For 8 crystals that contain arsenic I have put together the maximum atomic spin moments below. None of these numbers are measured. They come from PBEsol calculations run in FLEUR. The structures were not relaxed with the same method. That step had been done with PBE beforehand. The mean atomic mass is not a result of the calculations. It follows directly from the formula.

| crystal | max. spin moment of an atom (μB) | mean atomic mass (u) |
|---|---|---|
| VCrAs2 (P-3m1) | 2.508 | 63 |
| EuCd2As2 (P-3m1) | 6.777 | 105 |
| NdPd2As2 (I4/mmm) | 3.337 | 101 |
| FeAs (NiAs type) | 1.105 | 65 |
| ErAs (rock salt) | 2.618 | 121 |
| Fe2As (P-62m) | 2.282 | 62 |
| MnAuAs (P4/nmm) | 3.523 | 109 |
| Mn2SbAs (P-6m2) | 2.979 | 77 |

On the whole, the maximum atomic spin moment goes up with the mean atomic mass: where the mean atomic mass is higher, the maximum atomic spin moment is mostly larger too. The tendency does not hold for ErAs and EuCd2As2. Although ErAs has a higher mean atomic mass (121 u against 105 u), its maximum atomic spin moment (2.618 μB) is smaller than that of EuCd2As2 (6.777 μB). EuCd2As2 has the largest maximum atomic spin moment in the table, at 6.777 μB. The smallest maximum atomic spin moment belongs to FeAs, at 1.105 μB.